In the following table, 7 point defects in crystals that contain rhodium are compared by their distance to the site's neighbours and change in volume per atom, as calculated with CHGNet 0.3.0 in the chgnet package.

```
crystal   crystal structure                      defect  mean distance to neighbours (Å)  change in volume (%)
ScRh3B                Pm-3m                    12.5% Ti                           2.8495                 −0.59
NbRh3            Cu3Au type                    4.17% Pd                           2.7834                  0.32
Rh                      fcc                      3.7% V                           2.6793                 −0.26
Cr3Rh                 Pm-3n  Pt-doped, cell of 32 atoms                           2.6129                  0.22
LaRh2B2C             I4/mmm  Lu-doped, cell of 30 atoms                           2.5649                 −1.61
CuRhO2                 R-3m  Pb-doped, cell of 28 atoms                           2.4331                  5.16
Rh2O3                  R-3c  Ni-doped, cell of 40 atoms                           2.1009                 −0.77
```

Of the crystals listed, ScRh3B with 12.5% Ti has the largest distance to the site's neighbours, at 2.8495 Å, and Ni-doped Rh2O3 has the smallest, at 2.1009 Å. Within this set, the change in volume per atom does not follow the distance to the site's neighbours in any recognizable way.